The table holds band gap and ionisation energy for 7 films with (10-10) faces. The values come from PBE calculations run in GPAW. The crystal structures were relaxed beforehand with LDA.

```
crystal	crystal structure	film	band gap (eV)	ionisation energy (eV)
Al4As3N(10-10)	–	14 Å, N at the surface	1.03	4.7
AlAs(10-10)	–	14 Å, As at the surface	1.48	5.2
Ga3As2P(10-10)	–	10 Å, P at the surface	1.31	5.2
CdTe(10-10)	wurtzite	7.9 Å	1.46	5.2
GaP(10-10)	wurtzite	6.6 Å	1.46	5.3
Al4As3P(10-10)	–	14 Å, P at the surface	1.59	5.3
AlN(10-10)	wurtzite	8.0 Å	2.62	5.6
```

On the whole, sorting by ionisation energy also sorts by band gap, with some departures. The tendency fails for GaP(10-10) and AlAs(10-10). Although GaP(10-10) has the higher ionisation energy (5.3 eV against 5.2 eV), its band gap is smaller (1.46 eV against 1.48 eV).